# Table of density of states near the Fermi level, density and Fermi velocity for crystals that contain nickel

The 11 crystals that contain nickel in the table come with their density of states near the Fermi level, density and Fermi velocity. These are optB86b-vdW results from VASP.

| crystal | DOS within 0.2 eV of the Fermi level (states/eV per atom) | density (g/cm³) | mean Fermi velocity (×10⁵ m/s) |
|---|---|---|---|
| NiPd2Sn (P4/mmm) | 0.461 | 10.785 | 1.714 |
| NiCu2Pt (P4/mmm) | 1.297 | 12.753 | 2.615 |
| TaAl2Ni (I-4m2) | 0.777 | 8.343 | 3.227 |
| NiRu (R-3m) | 1.321 | 10.813 | 3.712 |
| ZnNi (CsCl type) | 0.588 | 8.729 | 4.821 |
| MgNiBi (half-Heusler) | 0.488 | 8.051 | 6.623 |
| NiSi (CsCl type) | 0.313 | 6.376 | 6.818 |
| NiSi2 (fluorite) | 0.300 | 4.767 | 6.872 |
| ZnNi (P4/mmm) | 0.298 | 8.733 | 7.751 |
| NiSi (rock salt) | 0.579 | 5.464 | 8.072 |
| Al2Ni (antifluorite) | 0.433 | 4.132 | 8.958 |

In this table, the density tends to drop as the Fermi velocity rises. The tendency does not hold for ZnNi (P4/mmm) compared with MgNiBi. ZnNi (P4/mmm) has the higher Fermi velocity, 7.751 ×10⁵ m/s against 6.623 ×10⁵ m/s. Its density of 8.733 g/cm³ is still higher than the 8.051 g/cm³ of MgNiBi. The density ranges from 4.132 g/cm³ for Al2Ni to 12.753 g/cm³ for NiCu2Pt. The 3 crystals that contain silicon have a mean density of 5.536 g/cm³. The others average 9.042 g/cm³.